## Table of distance to the site's neighbours, density of states near the Fermi level and change in volume per atom for point defects in crystals that contain tantalum

This table covers distance to the site's neighbours, density of states near the Fermi level and change in volume per atom for 10 point defects in crystals that contain tantalum. The numbers come from calculations. They were run in VASP 6.6.1 with r2SCAN+D3(BJ).

```
crystal     crystal structure                      defect  mean distance to neighbours (Å)  DOS within 0.4 eV of the Fermi level (states/eV per atom)  change in volume (%)
TaMoSeS3                 P3m1  In-doped, cell of 24 atoms                            2.576                                                        0.2                   2.4
TaSn2SeS5                P3m1   I-doped, cell of 36 atoms                            2.950                                                        0.2                   3.2
TaWS4                   P-6m2  La-doped, cell of 24 atoms                            2.680                                                        0.2                   5.9
TaSnSe2S2                  Pm  Sb-doped, cell of 24 atoms                            2.926                                                        0.2                   1.9
Ta2CuS4                  P3m1  Br-doped, cell of 28 atoms                            2.287                                                        0.3                   0.9
TaWSeS3                  P3m1                     8.33% P                            2.444                                                        0.3                   0.2
TaMo3Se8                P-6m2                    12.5% Bi                            2.974                                                        0.3                   2.3
TaMoS4                  P-6m2   I-doped, cell of 24 atoms                            2.754                                                        0.4                   1.8
TaS2                CdI2 type                    11.1% Sc                            2.526                                                        0.4                   2.1
TaNbTe2SeS               P3m1   N-doped, cell of 36 atoms                            2.030                                                        0.7                  −0.7
```

La-doped TaWS4 has the largest change in volume per atom in the table, at 5.9 %. N-doped TaNbTe2SeS has the smallest, at −0.7 %. Compare the change in volume per atom with the density of states near the Fermi level. Crystals with a larger change in volume per atom mostly have a lower density of states near the Fermi level. This is a tendency, not a rule. Not every pair fits. TaS2 with 11.1% Sc has the larger change in volume per atom, 2.1 % compared with 0.9 % for Br-doped Ta2CuS4. Its density of states near the Fermi level, 0.4 states/eV per atom, is higher than the 0.3 states/eV per atom of Br-doped Ta2CuS4.